### Band gaps of crystals that contain phosphorus

The following 7 crystals that contain phosphorus are listed with their band gaps, as calculated with PBE+SOC in the program SIESTA. Structural relaxation was done beforehand with PBEsol, a different method from that of the calculations themselves. The mean atomic mass follows from the formula alone and does not come from the calculations.

\begin{tabular}{lrrr}
\hline
crystal & structure & mean atomic mass (u) & band gap (eV) \\
\hline
MgPbAsP & R3m & 84.35 & 0.00 \\
Ga3PN2 & P3m1 & 44.69 & 0.00 \\
Ga2AsP & P3m1 & 61.34 & 0.81 \\
GaInP2 & P-4m2 & 61.62 & 1.05 \\
AlGa2As2P & P3m1 & 57.87 & 1.05 \\
NaZnP & P4/nmm & 39.78 & 1.13 \\
MgGePN & P3m1 & 35.48 & 1.32 \\
\hline
\end{tabular}

There is a tendency for the mean atomic mass to be lower where the band gap is larger. GaInP2 and Ga3PN2 go against this tendency. The band gap of GaInP2 is larger (1.05 eV against 0.00 eV), while its mean atomic mass is higher: 61.62 u against 44.69 u.